# Lattice parameter c, density and elastic constant C13 of crystals of space group R-3 that contain oxygen

The table below lists the lattice parameter c, density and elastic constant C13 of 8 crystals of space group R-3 that contain oxygen, as calculated with PBE in Quantum ESPRESSO 7.5. The mean atomic mass is included for reference. It is obtained from the formula, not from the calculations.

```
crystal     c (Å)  density (g/cm³)  mean atomic mass (u)  C13 (GPa)
Li2WGeO6   13.231             6.20                 36.63     106.39
Li2TaSbO6  13.775             6.33                 41.26     101.31
MgCoO3     13.663             4.52                 26.25      98.52
Li2NbBiO6  14.482             5.90                 41.18      82.82
MgGeO3     13.932             4.76                 28.99      73.23
Sc2AlBiO6  14.057             5.54                 42.19      61.24
La2AlBiO6  13.822             7.14                 60.98      57.14
Li2MgC2O6  16.345             2.45                 14.38     -12.61
```

The highest elastic constant C13 in the table is found for Li2WGeO6 (106.39 GPa), the lowest for Li2MgC2O6 (-12.61 GPa). For most entries, a larger lattice parameter c is accompanied by a lower elastic constant C13. This does not hold for Li2NbBiO6 and La2AlBiO6. The lattice parameter c of Li2NbBiO6 is larger (14.482 Å against 13.822 Å), but its elastic constant C13 is higher (82.82 GPa against 57.14 GPa).

No statement on whether all of these crystals can be made follows from calculations of this kind, and some of them exist only on paper.